### Elastic constant C44, volume per atom and density for a set of crystals that contain tin

This table summarises the elastic constant C44, volume per atom and density of 17 crystals that contain tin. The values are not measured but were calculated with SevenNet-0 in SevenNet 0.13.0. The column of mean atomic mass is obtained from the formula of each crystal rather than from the calculations.

```
crystal	structure	C44 (GPa)	mean atomic mass (u)	volume per atom (Å³)	density (g/cm³)
Si3Sn	R3m	21.8	51	23.5	3.6
Si7SnC8	P3m1	99.2	26	11.2	3.8
Si5SnC6	P3m1	93.9	28	11.5	4.0
TiSn3Se8	R-3m	9.7	86	26.9	5.3
BaSnO2F2	R3m	48.8	54	15.3	5.9
Sn2TeSe	R-3m	35.3	111	30.2	6.1
MnSn3Te4	Pm-3m	5.8	115	31.1	6.1
Ge2SnN4	R3m	78.0	46	11.5	6.6
Zr2SnPbO6	P4/mmm	47.0	60	14.8	6.8
Ti2SnPbO6	Fm-3m	81.7	52	12.4	6.9
HfSnCO	R3m	9.1	81	17.7	7.6
Mn6InSnC2	P4/mmm	37.8	59	12.0	8.1
TiSnPb2O6	P4/mmm	82.3	68	13.3	8.4
Co4GeSn	P-6m2	6.8	71	12.8	9.3
In2Au3SnBi3	P3m1	8.3	174	27.7	10.4
CoAu5Sn6	P-3m1	17.3	146	22.6	10.8
Ni2AuSn	Heusler	33.8	108	14.9	12.0
```

The elastic constant C44 ranges from 5.8 GPa for MnSn3Te4 to 99.2 GPa for Si7SnC8. In general, the elastic constant C44 decreases as the mean atomic mass increases, although the correspondence is not strict. TiSnPb2O6 departs from this tendency. Its mean atomic mass is higher than that of Si3Sn (68 u against 51 u), yet its elastic constant C44 is higher (82.3 GPa against 21.8 GPa). Another such case is that of Sn2TeSe and Co4GeSn. The mean atomic mass of Sn2TeSe, 111 u, is higher than that of Co4GeSn, 71 u, whereas the elastic constant C44 of Sn2TeSe (35.3 GPa) is higher than that of Co4GeSn (6.8 GPa). With a mean atomic mass of 51 u, Si3Sn closely matches Ti2SnPbO6 (52 u), but the elastic constant C44 of Si3Sn, 21.8 GPa, is clearly distinct from the 81.7 GPa of Ti2SnPbO6. Of the crystals in the table, 3 contain silicon. Their mean elastic constant C44 is 71.6 GPa, while that of the remaining crystals is 35.8 GPa.